Using the unnamed code with PBEsol, we computed the outward shift of the neighbours, gap between filled and empty levels and defect formation energy for a set of 14 point defects in crystals that contain cadmium, listed in the table that follows.

\begin{tabular}{lrrrrr}
\hline
crystal & crystal structure & defect & mean outward shift of neighbours (Å) & gap between filled and empty levels (eV) & defect formation energy (eV) \\
\hline
MgZnCd2S4 & P3m1 & S vacancy (next to 3 Cd and 1 Zn), cell of 31 atoms & -0.241 & 1.490 & 2.655 \\
Zn2CdTe2S & Cm & S vacancy, cell of 35 atoms & -0.042 & 1.057 & 2.939 \\
Zn5CdTe6 & Cm & Te vacancy (site 1 of 6), cell of 23 atoms & -0.033 & 1.114 & 3.044 \\
Na2SrCdSb2 & Pmc2\_1 & Cd-on-Sr antisite, cell of 24 atoms & -0.022 & 0.156 & 2.567 \\
CdHg3Te4 & Pmm2 & Hg vacancy (site 2 of 4), cell of 31 atoms & -0.278 & 0.000 & 1.626 \\
CdGeAs2 & I-42d & Cd vacancy, cell of 31 atoms & -0.354 & 0.000 & 1.939 \\
Zn2CdS3 & I-4m2 & S vacancy (next to 4 Zn), cell of 29 atoms & -0.231 & 1.869 & 3.813 \\
ZnCdSn2O6 & R3 & O vacancy (4-fold site), cell of 39 atoms & -0.055 & 1.216 & 3.422 \\
Cd2SeS & P4/mmm & S-on-Se antisite, cell of 32 atoms & -0.055 & 0.000 & -0.224 \\
CdTe & zinc blende & Te-on-Cd antisite, cell of 32 atoms & 0.170 & 0.564 & 2.937 \\
Cd4SeS3 & P3m1 & Se-on-S antisite (site 1 of 3), cell of 32 atoms & 0.079 & 0.744 & 0.179 \\
ZnCdHg2Te4 & I-4 & Cd-on-Zn antisite, cell of 32 atoms & 0.143 & 0.017 & 0.082 \\
Zn2CdO3 & P6\_3mc & O vacancy (next to 3 Cd and 1 Zn), cell of 47 atoms & -0.203 & 0.297 & 2.001 \\
Cd2SnO4 & Pbam & O vacancy (5-fold site), cell of 27 atoms & -0.041 & 0.000 & 3.368 \\
\hline
\end{tabular}

Sorting by defect formation energy leaves the outward shift of the neighbours without a clear pattern.